Results for crystals of space group R32: volume per atom and degree of spin polarisation near the Fermi level

The table lists volume per atom and degree of spin polarisation near the Fermi level for 8 crystals of space group R32, calculated with PBEsol in VASP 6.6.1. The mean atomic mass depends only on the formula of a crystal and is therefore not part of the calculated results.

| crystal | volume per atom (Å³) | degree of spin polarisation (%) | mean atomic mass (u) |
|---|---|---|---|
| CuSnO3 | 11.28 | 96.2 | 46 |
| Mg3V2As3 | 16.85 | 9.2 | 50 |
| SrZrFe2O6 | 10.64 | 77.2 | 39 |
| VAlS3 | 16.82 | 99.3 | 35 |
| BaFe2SnO6 | 11.29 | 47.4 | 46 |
| SrTiFe2O6 | 10.43 | 71.5 | 34 |
| SrHfFe2O6 | 10.58 | 76.7 | 47 |
| HfFe2PbO6 | 10.76 | 78.3 | 59 |

The degree of spin polarisation near the Fermi level ranges from 9.2 % for Mg3V2As3 to 99.3 % for VAlS3. Knowing the mean atomic mass of a crystal in this set says little about its degree of spin polarisation near the Fermi level. The series SrTiFe2O6 71.5 %, SrZrFe2O6 77.2 %, SrHfFe2O6 76.7 % differs in a single element, taken from successive rows of one group, and its degree of spin polarisation near the Fermi level goes up at some steps and down at others. Calculations of this kind do not show whether all of these crystals can be made, and some of them exist only on paper.